**Density, mean nearest-neighbour distance and formation energy of crystals of space group R3m that contain phosphorus**

This table summarises the density, mean nearest-neighbour distance and formation energy of 11 crystals of space group R3m that contain phosphorus. The values are not measured but were calculated with PET-MAD-S 1.6 in UPET.

| crystal | density (g/cm³) | mean nearest-neighbour distance (Å) | formation energy (eV/atom) |
|---|---|---|---|
| Ga2In2Sb3P | 5.3 | 2.6340 | −0.179 |
| In4SbAs2P | 5.4 | 2.6310 | −0.316 |
| GaIn4Sb2P3 | 5.1 | 2.5832 | −0.234 |
| Al7Sb2As4P | 3.7 | 2.4728 | −0.489 |
| In5As2P2N | 5.4 | 2.4594 | −0.196 |
| Al4SbAs2P | 3.6 | 2.4566 | −0.512 |
| TlAuP2 | 8.1 | 2.4442 | 0.267 |
| Ga4SbAs2P | 5.1 | 2.4437 | −0.373 |
| Al4SbP3 | 3.0 | 2.4032 | −0.553 |
| AlSiP | 2.3 | 2.3377 | −0.428 |
| ZnSiP2 | 3.4 | 2.2480 | −0.297 |

Crystals with a higher density tend, on the whole, to have a higher formation energy as well. In4SbAs2P departs from this trend. Its density is higher than that of GaIn4Sb2P3 (5.4 g/cm³ against 5.1 g/cm³), yet its formation energy is lower (−0.316 eV/atom against −0.234 eV/atom). In the series Al4SbAs2P −0.512 eV/atom, Ga4SbAs2P −0.373 eV/atom, In4SbAs2P −0.316 eV/atom, a single element is replaced by the next one down its group, and the formation energy rises at each step.